Calculated reflectance at 589 nm, extinction coefficient at 193 nm and band gap of crystals of space group I4/mmm

We calculated the reflectance at 589 nm, extinction coefficient at 193 nm and band gap for 13 crystals of space group I4/mmm with PBEsol in VASP, and the results are listed below. You do not need a calculation for the mean atomic mass: it comes straight from the formula.

\begin{tabular}{lrrrr}
\hline
crystal & reflectance at 589 nm (\%) & extinction coefficient at 193 nm & band gap (eV) & mean atomic mass (u) \\
\hline
BaTa2Bi2O9 & 21.2 & 1.89 & 2.1 & 76 \\
Ba3PdO4 & 21.1 & 1.21 & 2.1 & 73 \\
CaTa2Bi2O9 & 20.7 & 1.92 & 2.1 & 69 \\
Ta2PbBi2O9 & 22.8 & 2.25 & 1.9 & 81 \\
Ti3Bi4O12 & 26.5 & 2.27 & 1.7 & 62 \\
MgPb2SeS2 & 44.0 & 1.80 & 0.9 & 97 \\
MgSn2SeS2 & 49.0 & 2.11 & 0.3 & 67 \\
Ba2PdPbO4 & 40.6 & 0.91 & 0.0 & 82 \\
PdPb3O4 & 42.2 & 2.11 & 0.0 & 99 \\
In & 88.7 & 1.79 & 0.0 & 115 \\
La2CuO4 & 9.9 & 1.17 & 0.0 & 58 \\
VPt8 & 75.6 & 1.53 & 0.0 & 179 \\
Sn3Te2Se & 71.7 & 2.00 & 0.0 & 115 \\
\hline
\end{tabular}

The highest reflectance at 589 nm belongs to In (88.7 %), and the lowest to La2CuO4 (9.9 %). As a general tendency, the mean atomic mass is higher where the reflectance at 589 nm is higher. Here is one case that does not fit: the reflectance at 589 nm is 49.0 % for MgSn2SeS2 and 22.8 % for Ta2PbBi2O9, while the mean atomic mass is 67 u for MgSn2SeS2 and 81 u for Ta2PbBi2O9, so MgSn2SeS2 has the lower mean atomic mass of the two. On average, the reflectance at 589 nm is 25.6 % for the 8 crystals that contain oxygen and 65.8 % for the remaining ones.

Calculations of this kind say nothing about whether each of these crystals can be made, and some of them exist only on paper.